**Distance to the site's neighbours, substitution energy and density of states near the Fermi level for iodine-doped crystals that contain selenium**

For each of 9 iodine-doped crystals that contain selenium, the file records the distance to the site's neighbours, substitution energy and density of states near the Fermi level as calculated with rev-vdW-DF2 using VASP.

```
crystal,crystal structure,defect,mean distance to neighbours (Å),substitution energy (eV),DOS within 0.4 eV of the Fermi level (states/eV per atom)
NbMoSe2S2,P3m1,"I-doped, cell of 24 atoms",2.8211,0.0,0.32
PtMoTeSe3,P3m1,"I-doped, cell of 24 atoms",2.7619,0.3,0.51
ZrHf2Te2Se4,P3m1,"I-doped, cell of 36 atoms",2.9659,0.4,0.29
TaMoTe2Se2,P3m1,"I-doped, cell of 24 atoms",2.8411,-0.7,0.29
TaWSe4,P-6m2,"I-doped, cell of 24 atoms",2.8340,0.0,0.26
Pd2Se3S,P2_1,"I-doped, cell of 24 atoms",2.7323,0.7,0.36
TaPtSe4,P-3m1,"I-doped, cell of 24 atoms",2.7507,0.6,0.44
Hf4TeSe7,P3m1,"I-doped, cell of 36 atoms",2.9807,0.3,0.25
Pt4Se5S3,P3m1,"I-doped, cell of 36 atoms",2.7803,0.8,0.31
```

The highest density of states near the Fermi level in the table belongs to I-doped PtMoTeSe3 (0.51 states/eV per atom), and the lowest to I-doped Hf4TeSe7 (0.25 states/eV per atom). Sorting the table by density of states near the Fermi level shows that the distance to the site's neighbours is mostly smaller where the density of states near the Fermi level is higher, though not in every case. I-doped PtMoTeSe3 and I-doped Pd2Se3S go against this tendency. The density of states near the Fermi level of I-doped PtMoTeSe3 is higher (0.51 states/eV per atom compared with 0.36 states/eV per atom), but its distance to the site's neighbours, at 2.7619 Å, is larger than the 2.7323 Å of I-doped Pd2Se3S. Taking only the 3 crystals that contain platinum, the mean density of states near the Fermi level comes to 0.42 states/eV per atom. The other crystals give a mean of 0.29 states/eV per atom.

Only neutral defects are included. Their energies are for atoms exchanged with the pure elements.